### Calculated effective electron mass and minimum direct gap of crystals that contain vanadium

This table collects calculated effective electron mass and minimum direct gap for 6 crystals that contain vanadium. The calculations were carried out in SIESTA with PBE+U. Unlike the other columns, the mean atomic mass comes straight from the formula rather than from the calculations.

```json
[
  {"crystal": "VCdBiO6", "structure": "P-1", "electron mass (mₑ)": 0.89, "minimum direct gap (eV)": 0.45, "mean atomic mass (u)": 52},
  {"crystal": "TaNb2VO10", "structure": "Pm", "electron mass (mₑ)": 1.80, "minimum direct gap (eV)": 2.03, "mean atomic mass (u)": 41},
  {"crystal": "NbVO5", "structure": "Pmn2_1", "electron mass (mₑ)": 1.52, "minimum direct gap (eV)": 2.12, "mean atomic mass (u)": 32},
  {"crystal": "VCdAsO6", "structure": "P-1", "electron mass (mₑ)": 2.18, "minimum direct gap (eV)": 1.63, "mean atomic mass (u)": 37},
  {"crystal": "NbVO5", "structure": "Cm", "electron mass (mₑ)": 1.47, "minimum direct gap (eV)": 2.19, "mean atomic mass (u)": 32},
  {"crystal": "NbVS5", "structure": "Pmn2_1", "electron mass (mₑ)": 0.76, "minimum direct gap (eV)": 0.68, "mean atomic mass (u)": 43}
]
```

NbVO5 (Cm) comes out with the largest minimum direct gap in the table, 2.19 eV, whilst VCdBiO6 has the smallest minimum direct gap, 0.45 eV. Crystals whose minimum direct gap is larger mostly turn out to have a lower mean atomic mass. TaNb2VO10 goes against this. Its minimum direct gap is larger than that of VCdAsO6 (2.03 eV against 1.63 eV), yet its mean atomic mass is higher (41 u against 37 u).